**Lattice parameter a and minimum direct gap of crystals of space group P-3m1 that contain sulfur**

Below are the lattice parameter a and minimum direct gap of 10 crystals of space group P-3m1 that contain sulfur. None of these numbers are measured. They come from HSE06 calculations done in the unnamed code. The average atomic mass is just a consequence of the composition, so it is not an output of the calculations.

```
crystal    a (Å)  mean atomic mass (u)  minimum direct gap (eV)
HgPb2SeS2  4.175                 126.3                     1.12
CdPb2SeS2  4.144                 111.7                     1.27
MgPb2SeS2  4.068                  97.0                     1.32
MgPb2S3    4.022                  89.1                     1.38
CaCu2S2    3.934                  46.3                     2.38
MgCdS2     3.736                  50.2                     2.50
Y2S3       4.334                  54.8                     3.04
Ba2MgS3    4.242                  65.9                     3.43
Sr2MgS3    4.072                  49.3                     4.10
Ca2SF2     3.929                  30.0                     4.79
```

The largest minimum direct gap in the table belongs to Ca2SF2 (4.79 eV), and the smallest to HgPb2SeS2 (1.12 eV). The minimum direct gap and the mean atomic mass broadly run in opposite directions here. A larger minimum direct gap usually means a lower mean atomic mass, though not in every case. The trend does not hold everywhere. Ba2MgS3 has a larger minimum direct gap than CaCu2S2 (3.43 eV vs. 2.38 eV), and still its mean atomic mass (65.9 u) is higher than that of CaCu2S2 (46.3 u).